A table of crystals that contain silicon with band gaps

Here are 10 crystals that contain silicon. We calculated their band gaps with HSE06, using the unnamed plane-wave code. One thing to know: the crystal structures came from an earlier relaxation with PBE. Everything is calculated except the mean atomic mass. That one you read off the formula.

| crystal | structure | band gap (eV) | mean atomic mass (u) |
|---|---|---|---|
| Si3Sn | R3m | 0.7 | 50.7 |
| SnSiO4 | Cmmm | 3.6 | 35.1 |
| ScAlSi2O7 | C2 | 6.5 | 21.8 |
| HfSiC2 | P6_3mc | 1.7 | 57.6 |
| MgZnSi2P4 | P2_1 | 2.3 | 33.7 |
| Si3GeO8 | C2 | 6.5 | 23.7 |
| Si7Ge3 | Imm2 | 1.1 | 41.4 |
| Mg4SiSn3N8 | P3m1 | 0.9 | 37.1 |
| Si3Ge2SnN8 | Cm | 3.0 | 32.9 |
| Si4Ge5Sn | I-4m2 | 0.8 | 59.4 |

Split the table. The 3 crystals that contain oxygen have a mean band gap of 5.5 eV. The others have 1.5 eV. The mean atomic mass and the band gap mostly pull in opposite directions. The crystals with the higher mean atomic mass tend to have the smaller band gap. But look at HfSiC2 and Mg4SiSn3N8. HfSiC2 has the higher mean atomic mass, 57.6 u against 37.1 u. Yet its band gap is larger: 1.7 eV against 0.9 eV.

Calculations like these do not show if all these crystals can be made. Some of them exist only on paper.